### The formation energy, density of states at the Fermi level and volume per atom of crystals of space group R-3m

Using PBEsol in GPAW 26.7.0, we calculated the formation energy, density of states at the Fermi level and volume per atom of 7 crystals of space group R-3m, and the results are collected in the table below.

| crystal | formation energy (eV/atom) | DOS at the Fermi level (states/eV per atom) | volume per atom (Å³) |
|---|---|---|---|
| Hg6As3P | 0.313 | 0.474 | 25.799 |
| TiCu | 0.103 | 1.149 | 13.881 |
| CoRuSi2Ge2 | −0.267 | 0.318 | 14.565 |
| YHfC2 | −0.512 | 0.480 | 13.857 |
| TiTa2C2 | −0.794 | 0.231 | 12.187 |
| ZrTaC2 | −0.863 | 0.290 | 11.739 |
| V2CO | −1.223 | 0.519 | 9.070 |

The volume per atom and the formation energy move together for most of these crystals, a larger volume per atom generally coming with a higher formation energy. One pair that breaks the pattern is CoRuSi2Ge2 and TiCu. Although CoRuSi2Ge2 has a larger volume per atom (14.565 Å³, compared with 13.881 Å³ for TiCu), its formation energy is lower (−0.267 eV/atom, compared with 0.103 eV/atom). A mean volume per atom of 11.713 Å³ for the 4 crystals that contain carbon compares with 18.082 Å³ for all the others.